Calculated maximum zone-centre phonon frequency without LO shift, density and band gap of crystals that contain sulfur

We computed the maximum zone-centre phonon frequency without LO shift, density and band gap of 15 crystals that contain sulfur at the rVV10 level in VASP, and the table gathers the values.

```
crystal     structure  max. phonon at Γ, no LO shift (cm⁻¹)  density (g/cm³)  band gap (eV)
Pb2SO           P-4m2                                 228.6             8.11            0.2
PbS         rock salt                                  61.7             7.23            0.5
HgS       zinc blende                                 155.7             7.05            0.0
HfTeS            P3m1                                 269.5             6.92            0.0
Bi2Sb2S3         R-3m                                 231.6             6.29            0.0
HfS2        CdI2 type                                 322.9             5.93            1.0
NbWS4           P-6m2                                 398.0             5.81            0.0
PdSeS          P2_1/c                                 399.6             5.65            0.0
PdS2             Pbca                                 437.5             4.78            0.0
GeSnS2         Pmn2_1                                 294.8             4.41            0.9
CrSBr            Pmmn                                 339.9             4.03            0.3
GaS          P6_3/mmc                                 344.8             3.80            1.1
ZrS3           P2_1/m                                 499.7             3.64            1.2
SiS2        CdI2 type                                 540.1             2.74            1.3
AlS          P6_3/mmc                                 481.6             2.21            1.5
```

Of all the entries, Pb2SO reaches the highest density (8.11 g/cm³), while AlS has the lowest density (2.21 g/cm³). Crystals with a higher maximum zone-centre phonon frequency without LO shift tend to have a lower density, though not necessarily without exceptions. NbWS4 and GeSnS2 run against this pattern. NbWS4 has the higher maximum zone-centre phonon frequency without LO shift (398.0 cm⁻¹ vs. 294.8 cm⁻¹), and still its density, 5.81 g/cm³, is higher than the 4.41 g/cm³ found for GeSnS2.